Calculated densities of states near the Fermi level of crystals of space group I4/mmm

Below are calculated values of densities of states near the Fermi level for 11 crystals of space group I4/mmm. The calculations used PBEsol in SIESTA 5.4.2. The geometries used here come from an earlier relaxation with r2SCAN. Mean atomic masses are taken from the formulas.

```
crystal        DOS within 0.2 eV of the Fermi level (states/eV per atom)  mean atomic mass (u)
Y2NiO4                                                             0.219                 42.93
La2NiO4                                                            0.233                 57.22
Ga4Ag3                                                             0.276                 86.07
ZrPd7As2                                                           0.436                 98.60
BaRu2As2                                                           0.357                 97.86
Ca2CuCl2O2                                                         0.131                 35.23
CoNi2Si6                                                           0.158                 38.31
In2NiO4                                                            0.235                 50.33
Ba2Fe2Se2Br2O                                                      0.532                 80.01
Sc2NiO4                                                            0.197                 30.37
TlNi2S2                                                            0.899                 77.18
```

The mean atomic mass and the density of states near the Fermi level tend to rise together. Some crystals do not follow this. BaRu2As2 and TlNi2S2 do not fit the tendency. The mean atomic mass is 97.86 u for BaRu2As2 and 77.18 u for TlNi2S2. The density of states near the Fermi level is 0.357 states/eV per atom for BaRu2As2 and 0.899 states/eV per atom for TlNi2S2, so the density of states near the Fermi level of BaRu2As2 is lower. In the series Sc2NiO4 0.197 states/eV per atom, Y2NiO4 0.219 states/eV per atom, La2NiO4 0.233 states/eV per atom, one element moves down its group of the periodic table. The density of states near the Fermi level rises at each step.